# Computed electron affinity, minimum direct gap and ionisation energy of films with (110) faces that contain sulfur

Listed below are 9 films with (110) faces that contain sulfur together with their electron affinity, minimum direct gap and ionisation energy. The values come from r2SCAN calculations performed in VASP 6.6.1. All calculations start from structures relaxed with PBEsol.

| crystal | crystal structure | film | electron affinity (eV) | minimum direct gap (eV) | ionisation energy (eV) |
|---|---|---|---|---|---|
| CaSO4(110) | F-43m | 9.0 Å | 2.110 | 4.86 | 6.97 |
| GeS2(110) | I-42d | 7.9 Å | 4.635 | 2.28 | 6.90 |
| ZrSnS4(110) | – | 8 Å, S at the surface | 5.228 | 1.22 | 6.41 |
| Zn2SO(110) | P4/mmm | 9.5 Å | 4.546 | 1.95 | 5.62 |
| NiS2(110) | Pa-3 | 3.9 Å | 5.387 | 0.20 | 5.58 |
| MgS(110) | rock salt | 20.1 Å | 2.914 | 2.34 | 5.25 |
| Pb2SeS(110) | P4/mmm | 9.0 Å | 3.502 | 0.92 | 4.42 |
| PbSnS2(110) | P4/mmm | 11.7 Å | 3.033 | 1.27 | 4.30 |
| CsKS(110) | half-Heusler | 5.5 Å | 0.896 | 2.24 | 3.11 |

The minimum direct gaps and electron affinities broadly run against each other: where the minimum direct gap is larger, the electron affinity is mostly smaller. A case that does not fit is the comparison of GeS2(110) (minimum direct gap 2.28 eV, electron affinity 4.635 eV) with PbSnS2(110) (minimum direct gap 1.27 eV, electron affinity 3.033 eV), where the larger minimum direct gap is accompanied by a larger electron affinity. A second departure is seen for MgS(110) relative to CsKS(110): the minimum direct gap of MgS(110) is larger, 2.34 eV versus 2.24 eV, whereas its electron affinity is larger, 2.914 eV versus 0.896 eV. Although their minimum direct gaps are almost equal, at 2.28 eV and 2.24 eV, GeS2(110) and CsKS(110) differ markedly in electron affinity: 4.635 eV against 0.896 eV.